## Calculated density of states near the Fermi level and maximum atomic spin moment of point defects in crystals that contain sulfur

The density of states near the Fermi level and maximum atomic spin moment given here for 10 point defects in crystals that contain sulfur are calculated values, obtained with LDA in SIESTA. Relaxation of the crystal structures had been carried out with PBE+D3(BJ) before these calculations.

```
crystal    crystal structure                                               defect  DOS within 0.4 eV of the Fermi level (states/eV per atom)  max. spin moment of an atom (μB)
VWTe2S2                P-6m2                           Br-doped, cell of 24 atoms                                                        0.4                             0.001
VMoTeS3                 P3m1                           Cr-doped, cell of 24 atoms                                                        0.5                             0.001
TaWSeS3                 P3m1                            V-doped, cell of 24 atoms                                                        0.4                             0.001
VMoSeS3                 P3m1                           Bi-doped, cell of 24 atoms                                                        0.4                             0.000
NbMoSe2S2              P-6m2                           Fe-doped, cell of 24 atoms                                                        0.5                             1.120
VSnS4                   P2/m                           Al-doped, cell of 24 atoms                                                        0.5                             0.631
NbVSnS6                   Cm  S vacancy (next to 2 Nb and 1 Sn), cell of 26 atoms                                                        0.5                             0.707
TaWS4                  P-6m2                           Fe-doped, cell of 24 atoms                                                        0.5                             1.287
VSbS4                  P-6m2                           Ge-doped, cell of 24 atoms                                                        0.6                             0.316
VWSeS3                  P3m1                           Te-doped, cell of 24 atoms                                                        0.4                             0.000
```

A mean maximum atomic spin moment of 0.237 μB is found for the 7 crystals that contain vanadium. The others average 0.803 μB. A larger maximum atomic spin moment is in general accompanied by a higher density of states near the Fermi level. One departure is seen for Fe-doped NbMoSe2S2, whose maximum atomic spin moment of 1.120 μB is larger than the 0.316 μB of Ge-doped VSbS4, while its density of states near the Fermi level of 0.5 states/eV per atom is lower than the 0.6 states/eV per atom of Ge-doped VSbS4.